### Table of mean nearest-neighbour distance and surface energy for films with (110) faces

Here are the mean nearest-neighbour distance and surface energy of 10 films with (110) faces, as obtained from PET-MAD-S 1.6 calculations with UPET 0.3.1.

| crystal | crystal structure | film | mean nearest-neighbour distance (Å) | surface energy (J/m²) |
|---|---|---|---|---|
| MgCuSn(110) | half-Heusler | 10.9 Å | 2.64 | 1.07 |
| AlCu3(110) | Fm-3m | 4.1 Å | 2.50 | 1.61 |
| TaC(110) | rock salt | 9.4 Å | 2.16 | 3.56 |
| TiRu2Si(110) | Heusler | 6.3 Å | 2.52 | 2.77 |
| SrB6(110) | Pm-3m | 8.9 Å | 1.86 | 3.25 |
| PbS(110) | rock salt | 4.2 Å | 2.71 | 0.22 |
| TiNbRu2(110) | Heusler | 6.6 Å | 2.64 | 2.44 |
| HfC(110) | rock salt | 6.5 Å | 2.17 | 3.64 |
| InSb(110) | zinc blende | 11.6 Å | 2.82 | 0.47 |
| SnSeS(110) | Imma | 13.5 Å | 2.58 | 0.35 |

There is a tendency for the mean nearest-neighbour distance to be smaller where the surface energy is higher. HfC(110) has a higher surface energy than SrB6(110) (3.64 J/m² vs. 3.25 J/m²), yet the mean nearest-neighbour distance of HfC(110) is larger: 2.17 Å vs. 1.86 Å. The extremes of the surface energy are HfC(110) at 3.64 J/m² and PbS(110) at 0.22 J/m².